The change in volume per atom, maximum atomic spin moment and distance to the site's neighbours of point defects in crystals that contain aluminium from calculation

Each of the 17 point defects in crystals that contain aluminium in the table has been treated with PBE in VASP, and the change in volume per atom, maximum atomic spin moment and distance to the site's neighbours given there are the results of these calculations.

| crystal | crystal structure | defect | change in volume (%) | max. spin moment of an atom (μB) | mean distance to neighbours (Å) |
|---|---|---|---|---|---|
| YScAl4N6 | Cm | 5.56% C | 0.7 | 0.31 | 1.9889 |
| Al2GaN3 | Cm | Ti-doped, cell of 36 atoms | 0.8 | 0.72 | 2.0022 |
| ZnAl6SnN8 | Pm | O-doped, cell of 32 atoms | 0.7 | 0.24 | 2.0438 |
| CsAlO2 | Fd-3m | Sn-doped, cell of 32 atoms | 3.6 | 0.23 | 2.0630 |
| Al3InN4 | Pm-3m | Ti-doped, cell of 32 atoms | -2.1 | 0.71 | 2.0647 |
| ScAl2InO6 | R3 | Mo-doped, cell of 40 atoms | 0.6 | 2.42 | 2.1282 |
| Sc2AlGaO6 | R3 | Sn-doped, cell of 40 atoms | 2.3 | 0.33 | 2.2199 |
| Al3GaO6 | R-3 | Pb-doped, cell of 40 atoms | 4.4 | 0.28 | 2.2657 |
| Al2Ga2SnO8 | C2/m | 4.17% P | 4.6 | 0.35 | 2.3200 |
| Al2GaIn3N6 | P3m1 | Si-doped, cell of 36 atoms | 4.3 | 0.19 | 2.4511 |
| ZrAlB4 | Pmmm | V-doped, +1% biaxial strain in the (001) plane, cell of 24 atoms | -0.9 | 0.22 | 2.4578 |
| Al2CoRh | P4/mmm | Cu-doped, cell of 32 atoms | -0.1 | 0.19 | 2.5294 |
| K8LiAlP4 | C2/m | 25% Ge | 4.5 | 0.31 | 2.5490 |
| Al3CoAg2 | P3m1 | Cd-doped, cell of 24 atoms | 1.9 | 0.73 | 2.6568 |
| Mn3Al3Ir2 | P-6m2 | 8.33% Zn | 0.7 | 3.47 | 2.6696 |
| Mn2AlInGe2 | P4mm | 12.5% Si | -1.1 | 2.22 | 2.6702 |
| Ti4Al11Ni | P4mm | 4.55% Si | -0.7 | 0.07 | 2.7936 |

Of the crystals listed, Mn3Al3Ir2 with 8.33% Zn has the largest maximum atomic spin moment, at 3.47 μB, and Ti4Al11Ni with 4.55% Si the smallest, at 0.07 μB. No clear relation between change in volume per atom and maximum atomic spin moment emerges from this table.